### Band gap and effective electron mass in crystals that contain chlorine

For 8 crystals that contain chlorine, the table gives the band gap and effective electron mass as calculated with RPBE+D3 in PySCF. The structures come from an earlier relaxation with PBEsol.

| crystal | structure | band gap (eV) | electron mass (mₑ) |
|---|---|---|---|
| Sr3SbCl3 | Pm-3m | 1.89 | 0.419 |
| Sr3AsCl3 | Pm-3m | 1.95 | 0.443 |
| CsBaI2Cl | Pmmm | 3.70 | 0.461 |
| Sr3PCl3 | Pm-3m | 2.02 | 0.467 |
| CsSnI2Cl | Pmmm | 1.62 | 0.734 |
| CsPbI2Cl | Pmmm | 2.32 | 0.747 |
| CsGeI2Cl | Pmmm | 1.73 | 0.762 |
| Sr3NCl3 | Pm-3m | 1.48 | 0.497 |

We see no clear link between the effective electron mass and the band gap here. We find the largest band gap for CsBaI2Cl, at 3.70 eV, and the smallest band gap for Sr3NCl3, at 1.48 eV. Going down the group in CsGeI2Cl 1.73 eV, CsSnI2Cl 1.62 eV, CsPbI2Cl 2.32 eV, the band gap does not change in one direction. A similar effective electron mass does not guarantee a similar band gap: CsBaI2Cl and Sr3PCl3 give 0.461 mₑ and 0.467 mₑ, but 3.70 eV and 2.02 eV.